We calculated the minimum direct gap and effective electron mass of 8 crystals that contain tantalum with SCAN. The runs were done in VASP. The table shows the results. The structures come from an earlier relaxation with PBEsol. The mean atomic mass comes from the formula, not from the calculations.

| crystal | structure | minimum direct gap (eV) | electron mass (mₑ) | mean atomic mass (u) |
|---|---|---|---|---|
| TaSbN2O | Fmmm | 0.4 | 0.197 | 69.34 |
| TaRuCN | R3m | 0.7 | 0.558 | 77.01 |
| Ba2ScTaO6 | Pmm2 | 1.6 | 0.507 | 59.66 |
| Ta2NbAsO10 | Cm | 2.8 | 0.987 | 49.27 |
| Ta2NbPO10 | Cm | 2.8 | 1.090 | 46.13 |
| Li2TaNbO6 | R-3 | 3.4 | 0.635 | 38.37 |
| NaTa3O8 | Pmmn | 3.6 | 1.074 | 57.82 |
| Ba2TaAlO6 | Fm-3m | 4.0 | 0.882 | 57.86 |

Crystals with a higher mean atomic mass mostly have a smaller effective electron mass. One exception is NaTa3O8. It has a higher mean atomic mass than Li2TaNbO6 (57.82 u against 38.37 u), but a larger effective electron mass (1.074 mₑ against 0.635 mₑ). The effective electron mass is largest for Ta2NbPO10 (1.090 mₑ) and smallest for TaSbN2O (0.197 mₑ).